**Point defects in crystals that contain magnesium: maximum atomic spin moment and gap between filled and empty levels**

Here are 7 point defects in crystals that contain magnesium. The maximum atomic spin moment and gap between filled and empty levels in each row come from LAK calculations run in VASP 6.6.1. Before these calculations, the structures had been relaxed with r2SCAN.

| crystal | crystal structure | defect | max. spin moment of an atom (μB) | gap between filled and empty levels (eV) |
|---|---|---|---|---|
| Mg5ZnO6 | Cmmm | Mg vacancy (site 3 of 3), cell of 23 atoms | 0.247 | 0.000 |
| MgZrTiO5 | Amm2 | 10% N | 0.573 | 1.262 |
| MgO | rock salt | Mg vacancy, cell of 31 atoms | 0.184 | 0.000 |
| Mg3WN4 | Pmn2_1 | V-doped, cell of 32 atoms | 0.228 | 0.085 |
| MgTiO3 | R3c | Ta-doped, cell of 40 atoms | 0.189 | 0.000 |
| MgZn5O6 | C222 | Cu-doped, cell of 24 atoms | 0.693 | 0.707 |
| NaMgBO3 | C2/c | Pb-doped, cell of 36 atoms | 0.290 | 1.499 |

Crystals with a larger maximum atomic spin moment mostly have a larger gap between filled and empty levels too. Cu-doped MgZn5O6 and Pb-doped NaMgBO3 go against this. Cu-doped MgZn5O6 has the larger maximum atomic spin moment, 0.693 μB to 0.290 μB, while its gap between filled and empty levels of 0.707 eV is smaller than the 1.499 eV of Pb-doped NaMgBO3.